Using VASP 6.6.1 at the r2SCAN level, I obtained the effective hole mass, effective electron mass and density of 14 crystals of space group P31m, as listed below.

```
crystal,hole mass (mₑ),electron mass (mₑ),density (g/cm³)
Al3Ga2BN6,0.6,0.30,4.4
Zn6Cd6TeSe2S9,0.4,0.16,4.8
Zn6Te5O,0.3,0.11,5.8
Si5SnC6,0.6,0.38,4.1
In6P5N,0.2,0.06,5.0
Sc3Al3GaB5N12,1.0,1.30,3.7
Al6As5N,0.3,0.17,3.8
Al3Ga2InP6,0.3,0.31,3.4
Si6SnC5,0.5,0.47,3.8
Sc3Al3Ga5BN12,0.8,0.27,4.5
ZnCd5Te6,0.2,0.10,5.7
Mg5ZnTe6,0.5,0.20,4.0
Cd6Te5Se,0.2,0.09,5.6
Mg5ZnO6,1.3,0.35,3.3
```

Crystals with a larger effective electron mass mostly have a lower density. Not every pair follows this. For Al3Ga2BN6 the effective electron mass is 0.30 mₑ and for Al6As5N it is 0.17 mₑ, so Al3Ga2BN6 has the larger effective electron mass, yet the density of Al3Ga2BN6, 4.4 g/cm³, is higher than that of Al6As5N, 3.8 g/cm³.

I cannot tell from these calculations whether every crystal here can actually be made. Some of them are known only on paper.